Results for crystals that contain phosphorus: effective electron mass, volume per atom and band gap

Each row gives effective electron mass, volume per atom and band gap for one of 9 crystals that contain phosphorus. The values come from r2SCAN+rVV10 calculations in VASP 6.6.1.

```
crystal          electron mass (mₑ)  volume per atom (Å³)  band gap (eV)
B2PN (Pm)                      0.81                  12.5          1.835
Ga4As3P (Pc)                   0.08                  21.9          1.300
PbPTe3 (R-3)                   0.40                  34.0          1.124
B3PN2 (Cmcm)                   0.61                  11.2          1.079
YPbPI2 (P-6m2)                 1.09                  43.0          0.904
Ga2In2AsP3 (Pm)                0.09                  23.4          0.669
AlSbP2 (Cm)                    0.23                  23.7          0.566
AsPTe2Se (R3m)                 0.11                  25.5          0.521
B4P3N (Imm2)                   0.38                  14.6          0.490
```

No clear link between the band gap and the volume per atom is seen here. The mean volume per atom is 12.8 Å³ for crystals that contain boron, of which there are 3. For the rest it is 28.6 Å³.